# Overview of mean nearest-neighbour distances in crystals that contain oxygen

This table collects 13 crystals that contain oxygen. Their mean nearest-neighbour distances were calculated with Quantum ESPRESSO at the PBEsol level. The mean atomic mass column needs no calculation of its own, since the formula fixes it.

```
crystal,mean atomic mass (u),mean nearest-neighbour distance (Å)
TlAuO2 (R-3m),108,2.371
BaBiO3 (C2/m),79,2.263
ZrHf2TiO8 (Imm2),52,2.006
BaCaSn2O6 (Fm-3m),51,2.208
Zn2CdO3 (Cm),49,1.998
V4P2O (P-6m2),40,2.082
MgSnO3 (I4/mcm),38,2.076
V2GaAgO6 (P4/mmm),38,2.021
Sr2VCrO6 (P4/mmm),37,2.046
SnSiO4 (I-4m2),35,1.832
ZnBeO2 (Pmn2_1),27,1.718
LiCuO2 (Cmcm),26,1.875
MgSiO3 (R32),20,1.839
```

Looking at mean nearest-neighbour distance and mean atomic mass side by side, most crystals with a larger mean nearest-neighbour distance also show a higher mean atomic mass. The trend does not hold for V4P2O and ZrHf2TiO8. V4P2O has a larger mean nearest-neighbour distance than ZrHf2TiO8 (2.082 Å and 2.006 Å). Its mean atomic mass of 40 u is still lower than the 52 u of ZrHf2TiO8. Of all entries, ZnBeO2 has the smallest mean nearest-neighbour distance and TlAuO2 the largest, at 1.718 Å and 2.371 Å respectively.